Here we look at 7 films with (100) faces. For each one, PBE0@PBE calculations in GPAW gave the minimum direct gap and electron affinity shown in the table. The structures used here come from an earlier relaxation with PBE, a different method.

| crystal | crystal structure | film | minimum direct gap (eV) | electron affinity (eV) |
|---|---|---|---|---|
| HfO2(100) | P4_2/nmc | 7.2 Å | 6.40 | 1.224 |
| SiO2(100) | I4_1/amd | 7.1 Å | 7.19 | 2.015 |
| ZrO2(100) | Pca2_1 | 8.0 Å | 6.35 | 2.401 |
| CaCdF4(100) | Pmmn | 5.8 Å | 6.50 | 2.410 |
| AlGa4P5(100) | – | 9 Å, Ga at the surface | 2.67 | 2.817 |
| AlIn2As3(100) | I-4m2 | 8.5 Å | 2.21 | 3.513 |
| GaAlAs2(100) | C2 | 14.2 Å | 2.14 | 3.732 |

The electron affinity ranges from 1.224 eV for HfO2(100) up to 3.732 eV for GaAlAs2(100). Where the minimum direct gap is larger, the electron affinity is usually smaller. An exception is SiO2(100): its minimum direct gap is larger than that of HfO2(100) (7.19 eV against 6.40 eV), yet its electron affinity is larger (2.015 eV against 1.224 eV). With 6.40 eV and 6.35 eV, HfO2(100) and ZrO2(100) are close in minimum direct gap, yet their electron affinity is quite different, 1.224 eV and 2.401 eV. The 3 crystals that contain aluminium have a mean electron affinity of 3.354 eV, the others one of 2.013 eV.